Distance to the site's neighbours, substitution energy and change in volume per atom for a set of indium-doped crystals

This table holds calculated values of the distance to the site's neighbours, substitution energy and change in volume per atom for 8 indium-doped crystals. All calculations used PET-MAD-S 1.6 and were run in UPET.

```
crystal    crystal structure                                                               defect  mean distance to neighbours (Å)  substitution energy (eV)  change in volume (%)
GeSb2Te4                R-3m                                           In-doped, cell of 28 atoms                            3.015                      -1.0                  1.01
Cu2ZnSnS4                I-4                                           In-doped, cell of 32 atoms                            2.468                      -0.7                 -0.04
LaZnPt2             P6_3/mmc                                           In-doped, cell of 24 atoms                            2.721                       0.5                  1.87
SiGe                    Imm2                                           In-doped, cell of 30 atoms                            2.565                       0.6                  2.02
V3Ge                   Pm-3n                                           In-doped, cell of 32 atoms                            2.751                       1.9                  1.81
AlRu                  P4/mmm  In-doped, −2.4% biaxial strain in the (001) plane, cell of 32 atoms                            2.624                       2.3                  1.33
TaSiC2                  P3m1                                           In-doped, cell of 48 atoms                            2.169                       2.5                  1.89
Cr3Si                  Pm-3n                                           In-doped, cell of 32 atoms                            2.614                       3.5                  2.50
```

In most cases, the crystal with the higher substitution energy also has the larger change in volume per atom. An example that does not fit is In-doped AlRu, whose substitution energy (2.3 eV) is higher than that of In-doped LaZnPt2 (0.5 eV), although its change in volume per atom (1.33 %) is smaller than that of In-doped LaZnPt2 (1.87 %). If we take only the 3 crystals that contain silicon, the mean substitution energy is 2.2 eV, compared with 0.6 eV for the remaining ones. In-doped Cr3Si has the highest substitution energy in the table, 3.5 eV, and In-doped GeSb2Te4 the lowest, -1.0 eV. All defects here are neutral. Their energies refer to atoms exchanged with the pure elements.